## Films with (100) faces that contain oxygen: ionisation energy, electron affinity and band gap

Below are 10 films with (100) faces that contain oxygen. For each, the table gives ionisation energy, electron affinity and band gap as calculated with PBEsol in GPAW.

```
crystal          crystal structure                    film  ionisation energy (eV)  electron affinity (eV)  band gap (eV)
CdO(100)                  P4_2/mnm                   9.2 Å                    5.62                    5.29          0.325
Ga2O3(100)                    C2/m                  11.9 Å                    7.23                    5.09          2.137
Mg3ZnSnO5(100)                   –  9 Å, Sn at the surface                    5.23                    4.45          0.777
Hf2SO3(100)                      –  10 Å, S at the surface                    6.57                    5.10          1.466
In2O3(100)                    Pbcn                  16.0 Å                    5.93                    5.00          0.928
Hf2Ti2SO7(100)                   –   8 Å, S at the surface                    7.32                    4.48          2.839
HfMoO5(100)                 Pmn2_1                   7.7 Å                    7.02                    5.10          1.919
Zn2GeSn2O8(100)               C2/m                  10.4 Å                    7.30                    5.33          1.979
NaAgO2(100)                   C2/m                   5.6 Å                    5.60                    4.79          0.806
ZrGeO4(100)                  I-4m2                   5.7 Å                    6.40                    3.75          2.653
```

The largest band gap is that of Hf2Ti2SO7(100), at 2.839 eV. The smallest band gap is that of CdO(100), at 0.325 eV. A larger band gap mostly goes with a higher ionisation energy in this table. An example that breaks the trend is ZrGeO4(100), whose band gap of 2.653 eV is larger than the 1.919 eV of HfMoO5(100), but whose ionisation energy of 6.40 eV is lower than the 7.02 eV of HfMoO5(100).